**Electron affinity, ionisation energy and band gap for sheets that contain tellurium**

Below are 9 sheets that contain tellurium with their electron affinity, ionisation energy and band gap. Each value was computed in Quantum ESPRESSO at the LDA level. The input structures had been relaxed with rev-vdW-DF2 first.

| crystal | form | electron affinity (eV) | ionisation energy (eV) | band gap (eV) |
|---|---|---|---|---|
| WTe2 | turned 180°, Te over a hollow | 3.86 | 5.0 | 1.10 |
| WMoTe4 | 2 layers | 4.02 | 5.0 | 0.94 |
| Pb2TeSe | single layer | 3.89 | 4.7 | 0.80 |
| MoTe2 | 3 layers | 4.20 | 5.0 | 0.78 |
| PbSb2Te4 | single layer | 4.61 | 5.3 | 0.72 |
| GeSnTe2 | single layer | 4.04 | 4.7 | 0.71 |
| SnBiSbTe4 | single layer | 4.59 | 5.2 | 0.65 |
| GeBi2Te4 | 2 layers | 4.53 | 5.1 | 0.58 |
| Sn2TeSe | single layer | 3.98 | 4.3 | 0.34 |

In most cases, where the electron affinity is larger, the ionisation energy is higher. Not all pairs follow the trend. GeSnTe2 has a larger electron affinity than WTe2 (4.04 eV vs. 3.86 eV). Its ionisation energy is lower, though: 4.7 eV vs. 5.0 eV.